# Computed lattice parameter a and minimum direct gap of crystals with the half-Heusler structure

I calculated lattice parameter a and minimum direct gap for 6 crystals with the half-Heusler structure with PBE+D3(BJ), using CP2K 2026.2. The results are collected in the table below. I did not calculate the mean atomic mass. It is taken from the formula of each crystal.

```
crystal	a (Å)	minimum direct gap (eV)	mean atomic mass (u)
CaHF	5.43	5.08	20.03
LiZnAs	5.87	0.75	49.08
LiAgS	5.89	0.60	48.96
KNaO	6.02	2.11	26.03
LiAgSe	6.14	0.28	64.59
LiAgTe	6.51	0.80	80.80
```

Of all the crystals, LiAgTe has the largest lattice parameter a, at 6.51 Å, and CaHF has the smallest, at 5.43 Å. As a rule, the mean atomic mass is higher where the lattice parameter a is larger, though not in every case.

KNaO and LiZnAs are an exception. KNaO has the larger lattice parameter a (6.02 Å against 5.87 Å). Yet its mean atomic mass is lower, at 26.03 u against 49.08 u. For the series LiAgS 5.89 Å, LiAgSe 6.14 Å, LiAgTe 6.51 Å, in which one element moves down its group, I find that the lattice parameter a increases steadily.